Calculated shear modulus, mean nearest-neighbour distance, density of states near the Fermi level and Fermi velocity of elemental crystals

For 9 elemental crystals, the shear modulus, mean nearest-neighbour distance, density of states near the Fermi level and Fermi velocity listed here were calculated with revTPSS, using VASP.

| crystal | structure | shear modulus (GPa) | mean nearest-neighbour distance (Å) | DOS within 0.2 eV of the Fermi level (states/eV per atom) | mean Fermi velocity (×10⁵ m/s) |
|---|---|---|---|---|---|
| Rh | fcc | 179.1 | 2.6844 | 1.29 | 6.155 |
| W | bcc | 163.3 | 2.7208 | 0.43 | 8.283 |
| Ni | fcc | 114.6 | 2.4469 | 1.46 | 3.123 |
| Fe | bcc | 99.2 | 2.4230 | 0.91 | 4.164 |
| Cu | fcc | 66.8 | 2.5111 | 0.29 | 11.055 |
| Ti | fcc | 42.7 | 2.8821 | 1.62 | 3.506 |
| Au | fcc | 29.9 | 2.8887 | 0.28 | 13.586 |
| Y | fcc | 24.5 | 3.5530 | 1.57 | 3.469 |
| La | fcc | 16.2 | 3.6566 | 1.78 | 4.535 |

With 179.1 GPa, Rh has the highest shear modulus in the table, and La has the lowest, at 16.2 GPa. A higher shear modulus is, for the most part, accompanied by a smaller mean nearest-neighbour distance. For Rh, the shear modulus of 179.1 GPa exceeds the 99.2 GPa of Fe, yet its mean nearest-neighbour distance is larger, 2.6844 Å against 2.4230 Å, contrary to the trend.